# Summary of lattice parameter a, density and formation energy across crystals of space group P3m1 that contain chlorine

Entries: 10 crystals of space group P3m1 that contain chlorine. Columns: lattice parameter a, density and formation energy, as calculated with PET-OMAD-S in UPET. The mean atomic mass follows directly from the formula and is not a calculated value.

| crystal | mean atomic mass (u) | a (Å) | density (g/cm³) | formation energy (eV/atom) |
|---|---|---|---|---|
| Zn2Hg2As2BrCl | 99.6 | 4.1494 | 6.322 | −0.272 |
| Zn2Hg2Sb2BrCl | 111.4 | 4.4211 | 6.163 | −0.210 |
| Zn2Hg2P2BrCl | 88.7 | 4.0039 | 6.064 | −0.300 |
| Cu2AuCl3 | 71.7 | 3.6205 | 6.052 | −0.210 |
| Ag2ICl | 94.5 | 4.4038 | 5.318 | −0.335 |
| BeCdNCl | 42.7 | 3.5823 | 4.125 | −0.337 |
| NaAgCl2 | 50.4 | 3.9517 | 3.974 | −1.119 |
| Sr2IBr2Cl | 82.9 | 5.1136 | 3.033 | −2.024 |
| Ca2SbCl | 59.3 | 4.5603 | 3.004 | −1.499 |
| K3Br2Cl | 52.1 | 4.4256 | 2.576 | −1.855 |

Along Zn2Hg2P2BrCl −0.300 eV/atom, Zn2Hg2As2BrCl −0.272 eV/atom, Zn2Hg2Sb2BrCl −0.210 eV/atom, one element moves down its group and the formation energy rises at each step. Where the formation energy is higher, the density is higher in most cases.

Cu2AuCl3 and Zn2Hg2As2BrCl run against this: Cu2AuCl3 has the higher formation energy (−0.210 eV/atom against −0.272 eV/atom), yet its density is lower, 6.052 g/cm³ against 6.322 g/cm³. Averaged over the 3 crystals that contain zinc, the formation energy is −0.261 eV/atom, against −1.054 eV/atom for the remaining ones.